## Computed values for films that contain mercury: electron affinity, ionisation energy and band gap

The table summarizes PBEsol results from VASP for the electron affinity, ionisation energy and band gap of 11 films that contain mercury.

| crystal | crystal structure | film | electron affinity (eV) | ionisation energy (eV) | band gap (eV) |
|---|---|---|---|---|---|
| CdHg2Te2S(010) | – | 14 Å, S at the surface | 5.108 | 5.272 | 0.2 |
| HgSe(11-20) | wurtzite | 8.7 Å | 4.681 | 5.432 | 0.8 |
| ZnHg3Te2Se2(010) | Cm | 10.9 Å | 4.530 | 5.080 | 0.6 |
| HgCdTe2(100) | Pmn2_1 | 9.2 Å | 4.038 | 5.236 | 1.2 |
| Be2CdHgS4(11-20) | P3m1 | 9.3 Å | 4.030 | 5.628 | 1.6 |
| Zn2CdHgS4(11-20) | P3m1 | 5.9 Å | 3.997 | 6.016 | 2.0 |
| Hg5Te4S(100) | Imm2 | 4.5 Å | 3.807 | 5.110 | 1.3 |
| ZnHg4Te4Se(11-20) | R3m | 4.5 Å | 3.753 | 5.141 | 1.4 |
| Cd2Hg3Te4Se(100) | Imm2 | 4.6 Å | 3.727 | 5.207 | 1.5 |
| HgZnTe2(11-20) | P3m1 | 4.4 Å | 3.368 | 5.439 | 2.1 |
| Mg3HgTe3S(11-20) | P3m1 | 4.5 Å | 3.281 | 5.688 | 2.4 |

In this set the band gap and the electron affinity pull in opposite directions: where the band gap is larger, the electron affinity is mostly smaller. Be2CdHgS4(11-20) does not fit this tendency: its band gap is larger than that of Hg5Te4S(100) (1.6 eV against 1.3 eV), yet its electron affinity is larger (4.030 eV against 3.807 eV). The band gap spans from 0.2 eV for CdHg2Te2S(010) up to 2.4 eV for Mg3HgTe3S(11-20).